So far, 17 crystals of space group P3m1 have been calculated with MACE-MPA-0 in MACE 0.3.16, and their Young's modulus and elastic constant C13 are listed in the table.

```
crystal     Young's modulus (GPa)  C13 (GPa)
SrMgCuBi2                      18       32.9
CdHg2Te3                       36       22.3
MgZn2Te3                       45       25.7
ScAlAsN                        50       62.6
MgSnPbSe3                      58       39.5
MgZnCd4O6                      65       80.3
Al6As5P                        93       52.9
V2Ni6Si3Ge                     99      117.7
Mg3ZnO4                       127       75.4
Pd5Pt3Si4                     142      125.4
Al3NiCu                       194       67.9
HfTa3P2C2                     254      175.2
ZrNbCrN3                      274      193.6
HfVN2                         301      169.8
ZrTiNbN3                      302      215.8
TaW2CN2                       308      207.3
TaMo7N8                       430      291.0
```

Ranked by Young's modulus, TaMo7N8 stands at the top with 430 GPa and SrMgCuBi2 at the bottom with 18 GPa. In general, the Young's modulus is higher where the elastic constant C13 is higher, with some exceptions. Against this trend, V2Ni6Si3Ge has a higher elastic constant C13 than Al3NiCu (117.7 GPa and 67.9 GPa), but its Young's modulus of 99 GPa is lower than the 194 GPa of Al3NiCu.